**Computed values of band gap and lattice parameter c for crystals of space group P-31m that contain oxygen**

The table below lists the band gap and lattice parameter c of 6 crystals of space group P-31m that contain oxygen, as I calculated them with RPBE in SIESTA.

| crystal | band gap (eV) | c (Å) |
|---|---|---|
| NiAs2O6 | 1.03 | 4.550 |
| SrSb2O6 | 2.39 | 5.539 |
| CdAs2O6 | 1.45 | 5.050 |
| SrAs2O6 | 2.81 | 5.557 |
| MnAs2O6 | 0.57 | 4.804 |
| PbAs2O6 | 1.92 | 5.612 |

Of the crystals listed, SrAs2O6 has the largest band gap (2.81 eV) and MnAs2O6 the smallest band gap (0.57 eV). Where the band gap is larger, the lattice parameter c tends to be larger too. The tendency does not hold for NiAs2O6 and MnAs2O6. The band gap of NiAs2O6 is larger (1.03 eV against 0.57 eV), but its lattice parameter c (4.550 Å) is smaller than that of MnAs2O6 (4.804 Å).

Band gaps calculated with RPBE are usually smaller than measured ones.